We calculated the estimated Vickers hardness and Debye temperature of 17 crystals that contain antimony at the PBEsol level with VASP 6.6.1. The values are listed in the table below.

| crystal | structure | estimated Vickers hardness (GPa) | elastic Debye temperature (K) |
|---|---|---|---|
| Ga4InSb5 | I-4 | 4.24 | 239.23 |
| Al3InSbAs3 | Cm | 4.97 | 307.77 |
| GaAlSb2 | P-4m2 | 4.53 | 267.21 |
| InBSbP | P3m1 | 7.16 | 352.85 |
| GaIn2Sb2As | Imm2 | 3.70 | 221.78 |
| AlIn4Sb5 | I-4m2 | 3.25 | 205.21 |
| Ga3SbAsP | Imm2 | 6.07 | 322.69 |
| InAlSb2 | R3m | 3.69 | 230.87 |
| Al2SbAs | Pmn2_1 | 5.04 | 322.87 |
| In3Sb2P | Imm2 | 3.56 | 218.85 |
| In2SbAs | R3m | 3.38 | 210.07 |
| AlGa2SbAs2 | Pmn2_1 | 5.63 | 313.04 |
| Ga3Sb2P | Imm2 | 5.54 | 296.54 |
| GaIn2Sb2As | P3m1 | 3.50 | 216.44 |
| In3SbP2 | P3m1 | 3.87 | 242.96 |
| Ga2InSbAs2 | I-4m2 | 4.83 | 268.02 |
| In6Sb3As2P | P3m1 | 3.56 | 218.68 |

In most cases, a crystal whose Debye temperature is higher also has an estimated Vickers hardness that is higher. Al2SbAs and AlGa2SbAs2 depart from this trend: Al2SbAs has the higher Debye temperature (322.87 K against 313.04 K), yet its estimated Vickers hardness is lower (5.04 GPa against 5.63 GPa). Of the crystals listed, 12 contain indium. Their Debye temperature averages 244.39 K, whereas the remaining crystals average 304.47 K.